This section looks at 19 point defects in crystals that contain bromine. For each of them, the change in volume per atom and distance to the site's neighbours were calculated with PET-OMat-S, using UPET.

| crystal | crystal structure | defect | change in volume (%) | mean distance to neighbours (Å) |
|---|---|---|---|---|
| Cs2Na2PBr | P4mm | 25% Pb | 25.684 | 2.724 |
| Li6BrClO2 | P4/mmm | Mg-doped, cell of 30 atoms | 2.876 | 1.969 |
| NaBr | rock salt | Te-doped, cell of 32 atoms | 2.432 | 3.087 |
| KBr | R-3m | 6.25% Ba, −2.4% biaxial strain in the (111) plane | 1.998 | 3.248 |
| Ag2BrCl | Imma | Cd-doped, cell of 32 atoms | 1.790 | 2.732 |
| Co2PBr | P-6m2 | 25% Fe | 1.513 | 2.497 |
| CdBiS2Br | C2/m | As-doped, cell of 30 atoms | 1.117 | 2.723 |
| Mg2PBr | Cm | 25% Se, −3% biaxial strain in the (11-20) plane | 0.848 | 2.592 |
| LaBr2Cl | Pm | 25% Ca | 0.658 | 3.108 |
| Cs2SnI3Br3 | Fmm2 | 8.33% S | 0.650 | 2.470 |
| MnSbS2Br | C2/m | 16.7% Cr | 0.356 | 2.552 |
| Cs2IBr | I4/mmm | S-doped, −0.8% biaxial strain in the (001) plane, cell of 32 atoms | −0.076 | 3.761 |
| RbBr | rock salt | 12.5% S | −0.098 | 3.483 |
| CuBr | zinc blende | Ni-doped, cell of 32 atoms | −0.400 | 2.433 |
| Na6BrClO2 | Fm-3m | Se-doped, cell of 40 atoms | −0.495 | 3.112 |
| La3GaBr3 | Pm-3m | Cl-doped, cell of 28 atoms | −0.615 | 3.006 |
| Na4PBr | R-3m | Te-doped, cell of 24 atoms | −0.623 | 3.177 |
| LiCrPBr | P3m1 | S-doped, cell of 36 atoms | −2.297 | 2.576 |
| Ti2PBr | P-6m2 | 25% Se, +2% biaxial strain in the (0001) plane | −2.790 | 2.703 |

Among these crystals, the change in volume per atom is largest for Cs2Na2PBr with 25% Pb (25.684 %) and smallest for Ti2PBr with 25% Se (−2.790 %). Comparing the change in volume per atom with the distance to the site's neighbours does not show a clear pattern in this table. The mean change in volume per atom is 8.753 % for the 3 crystals that contain caesium and 0.392 % for the others.